Calculations with WC in SIESTA 5.4.2 provided the lattice parameter c, mean nearest-neighbour distance, Fermi velocity and density of states near the Fermi level for the 9 crystals of the NiAs type in the following table.

| crystal | c (Å) | mean nearest-neighbour distance (Å) | mean Fermi velocity (×10⁵ m/s) | DOS within 0.2 eV of the Fermi level (states/eV per atom) |
|---|---|---|---|---|
| ZrN | 5.4679 | 2.2855 | 4.758 | 0.27 |
| CuBi | 5.0701 | 2.6890 | 8.528 | 0.41 |
| GaSn | 5.8620 | 2.9109 | 11.134 | 0.42 |
| AlSn | 5.5533 | 2.8439 | 10.701 | 0.45 |
| SnPb | 7.2269 | 3.1637 | 10.106 | 0.52 |
| TiS | 6.4231 | 2.4607 | 2.764 | 0.59 |
| RhBi | 5.6607 | 2.7922 | 6.062 | 0.65 |
| TiAs | 6.1024 | 2.5934 | 2.961 | 0.81 |
| CoSe | 5.1952 | 2.4478 | 3.046 | 1.04 |

Among these crystals, the largest mean nearest-neighbour distance belongs to SnPb, at 3.1637 Å, and the smallest to ZrN, at 2.2855 Å. Where the Fermi velocity is higher, the mean nearest-neighbour distance is in most cases larger too. Compared with TiS, ZrN has the higher Fermi velocity (4.758 ×10⁵ m/s against 2.764 ×10⁵ m/s), but its mean nearest-neighbour distance, 2.2855 Å, is smaller than the 2.4607 Å of TiS.